## A comparison of sheets that contain gallium by ionisation energy and electron affinity

In the table I have put together the ionisation energy and electron affinity of 11 sheets that contain gallium. I calculated every value myself in GPAW at the HSE06@PBE level. For the geometry of each crystal I used structures relaxed earlier with r2SCAN+D3(BJ).

```
crystal              form  ionisation energy (eV)  electron affinity (eV)
GaTe             3 layers                    5.03                    3.73
GaInSe2          2 layers                    6.04                    4.29
GaInSeS      single layer                    5.86                    3.35
GaIn3Te4     single layer                    5.74                    3.74
GaSe             4 layers                    5.62                    3.63
GaInS2           2 layers                    6.71                    4.32
GaIn3Se3S        2 layers                    6.12                    4.28
Ga5InTe6         2 layers                    5.25                    3.38
GaIn2Se3         2 layers                    5.97                    4.09
Ga2In4TeSe5      2 layers                    5.84                    4.28
Ga3In3Se4S2  single layer                    6.33                    3.91
```

At the top of the range for electron affinity is GaInS2 with 4.32 eV, and at the bottom is GaInSeS with 3.35 eV. There is a rough trend in the table. The crystals with a higher ionisation energy usually also have a larger electron affinity. For GaInSeS and GaTe, the relation is reversed. The ionisation energy of GaInSeS is higher (5.86 eV against 5.03 eV), but its electron affinity is smaller (3.35 eV against 3.73 eV).